Computed mean nearest-neighbour distance, density and formation energy across crystals of space group R3m that contain carbon

This section collects mean nearest-neighbour distance, density and formation energy for 11 crystals of space group R3m that contain carbon. The values are results of PBE calculations carried out with VASP.

```
crystal   mean nearest-neighbour distance (Å)  density (g/cm³)  formation energy (eV/atom)
Si9C5                                  1.9262            2.970                        0.45
Ta3VWC5                                2.1912           13.042                       −0.43
HfSi6C7                                1.9169            4.547                       −0.18
HfWMoC2                                2.1599           12.561                       −0.23
TiCrCN                                 2.0716            5.598                       −0.74
TaSi4C5                                1.9219            5.203                       −0.11
ZrHf4C4O                               2.2827           11.487                       −1.34
HfCrCN                                 2.1550           10.024                       −0.77
HfVCN                                  2.1588           10.086                       −1.03
ZrCrCN                                 2.1652            6.503                       −0.71
Si6GeC7                                1.9012            3.594                       −0.17
```

The highest formation energy in the table belongs to Si9C5, at 0.45 eV/atom, and the lowest to ZrHf4C4O, at −1.34 eV/atom. When the crystals are compared pairwise, the one with the higher formation energy mostly has the smaller mean nearest-neighbour distance. An exception is found in Ta3VWC5 and HfCrCN. The formation energy is −0.43 eV/atom for Ta3VWC5 and −0.77 eV/atom for HfCrCN, so Ta3VWC5 has the higher formation energy, while its mean nearest-neighbour distance, 2.1912 Å, is larger than that of HfCrCN, 2.1550 Å. Along the series TiCrCN −0.74 eV/atom, ZrCrCN −0.71 eV/atom, HfCrCN −0.77 eV/atom, the steps down the group do not all shift the formation energy the same way.